### Calculated volume per atom, formation energy and density of crystals of space group Amm2

We calculate the volume per atom, formation energy and density of 10 crystals of space group Amm2 with PET-OMat-S, using UPET, and collect the values in the table below. The mean atomic mass column derives from the formula of each crystal, not from the calculations.

| crystal | mean atomic mass (u) | volume per atom (Å³) | formation energy (eV/atom) | density (g/cm³) |
|---|---|---|---|---|
| PdPt5Ge3 | 144.4 | 15.80 | -0.378 | 15.18 |
| Al2Co3Cu3 | 52.7 | 11.76 | -0.169 | 7.44 |
| TaNb4P5 | 70.7 | 16.16 | -0.979 | 7.27 |
| TiAl3CuPt | 64.6 | 14.76 | -0.550 | 7.27 |
| TiNbGe4 | 71.9 | 16.63 | -0.314 | 7.18 |
| Ti3Ga2Ni3B | 52.2 | 13.10 | -0.336 | 6.62 |
| ZrHfTi2Si8 | 49.2 | 15.51 | -0.572 | 5.27 |
| ZrTiNiSi3 | 47.0 | 15.15 | -0.537 | 5.15 |
| ZrTiVSi3 | 45.7 | 15.61 | -0.536 | 4.86 |
| Al3BAs4 | 48.9 | 21.08 | -0.216 | 3.85 |

In general, the density rises with the mean atomic mass, although not in every case. The tendency does not hold between TiNbGe4 and Al2Co3Cu3: the mean atomic mass is 71.9 u for TiNbGe4 and 52.7 u for Al2Co3Cu3, but the density is 7.18 g/cm³ for TiNbGe4 and 7.44 g/cm³ for Al2Co3Cu3, so TiNbGe4 has the lower density. TiNbGe4 is less dense than Al2Co3Cu3 even though its atoms are heavier on average. They occupy more space (16.63 Å³ per atom against 11.76 Å³), and that explains the result.